## Density of states near the Fermi level, mean nearest-neighbour distance and Fermi velocity of crystals that contain molybdenum

The table below lists 11 crystals that contain molybdenum. For each crystal it gives the density of states near the Fermi level, mean nearest-neighbour distance and Fermi velocity. All values were calculated with LDA in GPAW.

```
crystal      structure  DOS within 0.2 eV of the Fermi level (states/eV per atom)  mean nearest-neighbour distance (Å)  mean Fermi velocity (×10⁵ m/s)
TiMo         CsCl type                                                       1.60                                 2.68                           4.440
CoMoSi    half-Heusler                                                       1.46                                 2.36                           1.858
RuWMo2         Heusler                                                       1.23                                 2.67                           3.757
CoNiIrMo          Pmmm                                                       1.07                                 2.55                           2.448
VMoSiC            P3m1                                                       0.75                                 2.21                           2.488
IrMo              Pmma                                                       0.66                                 2.68                           5.842
W3Mo             Fm-3m                                                       0.51                                 2.71                           5.245
MoB2            P6/mmm                                                       0.47                                 1.94                           6.688
Nb2RuMo         P4/mmm                                                       0.47                                 2.72                           4.117
MoP            WC type                                                       0.38                                 2.43                           6.339
TiMoN2           P-3m1                                                       0.27                                 2.11                           3.726
```

The mean nearest-neighbour distance is largest for Nb2RuMo. Its value is 2.72 Å. The mean nearest-neighbour distance is smallest for MoB2. Its value is 1.94 Å. Does the mean nearest-neighbour distance depend on the density of states near the Fermi level here? The table gives no clear sign of it.